I ran MACE-MPA-0 calculations in MACE for 6 crystals that contain cadmium, and the table gives the resulting longitudinal speed of sound, density, mean nearest-neighbour distance and formation energy.

```
crystal      structure  longitudinal speed of sound (km/s)  density (g/cm³)  mean nearest-neighbour distance (Å)  formation energy (eV/atom)
MgZn4CdO6           Cm                               5.543            5.242                                2.012                     -1.6862
LaCdPO            R-3m                               4.925            6.072                                2.475                     -1.8839
MgZn3Cd2S6        P31m                               4.791            3.900                                2.402                     -0.8381
Zn2Cd2TeS3        P3m1                               3.770            4.752                                2.471                     -0.5895
ZnCd3Te2SeS       Pmm2                               3.491            5.232                                2.610                     -0.5475
AlCd2Cu             Pm                               3.377            7.035                                2.640                      0.0362
```

Of the crystals listed, MgZn4CdO6 has the highest longitudinal speed of sound, at 5.543 km/s, while AlCd2Cu has the lowest, at 3.377 km/s. As a rule, though not without exceptions, a higher longitudinal speed of sound goes together with a lower formation energy in this table. This does not hold for MgZn4CdO6 and LaCdPO. Although the longitudinal speed of sound of MgZn4CdO6 is higher (5.543 km/s compared with 4.925 km/s), its formation energy is higher (-1.6862 eV/atom compared with -1.8839 eV/atom).